I calculated the density, mean nearest-neighbour distance and density of states near the Fermi level of 11 crystals of space group P3m1 with LDA, using CP2K 2026.2, and the values are collected below. The mean atomic mass is not a calculated result but follows from the formula.

```
crystal      density (g/cm³)  mean atomic mass (u)  mean nearest-neighbour distance (Å)  DOS within 0.2 eV of the Fermi level (states/eV per atom)
Al3CoCu                5.046                 40.69                                 2.39                                                       0.27
GaBSbN                 5.688                 54.08                                 2.17                                                       0.32
Ga2InSbN2              6.415                 67.34                                 2.11                                                       0.20
Ga2BSb3                5.883                 85.92                                 2.44                                                       0.03
SiGe3Sn4               5.559                 90.10                                 2.53                                                       0.09
CaZn2BiAs              6.663                 90.95                                 2.65                                                       0.07
CoNiSbI                7.128                 91.57                                 2.49                                                       0.78
InCuAg                 9.523                 95.41                                 2.66                                                       0.31
Ga2InSb2As             5.680                 95.45                                 2.60                                                       0.08
MgGe2SnTe5             6.272                102.92                                 2.89                                                       0.57
In5Ni2Ag2Bi            9.200                111.62                                 2.72                                                       0.46
```

In general, where the mean nearest-neighbour distance is larger, the mean atomic mass tends to be higher too. One exception is Al3CoCu: its mean nearest-neighbour distance is larger than that of Ga2InSbN2 (2.39 Å against 2.11 Å), yet its mean atomic mass is lower (40.69 u against 67.34 u). The mean nearest-neighbour distance ranges from 2.11 Å for Ga2InSbN2 to 2.89 Å for MgGe2SnTe5.

Whether every crystal here can be made is not something these calculations show. Some of them exist only on paper.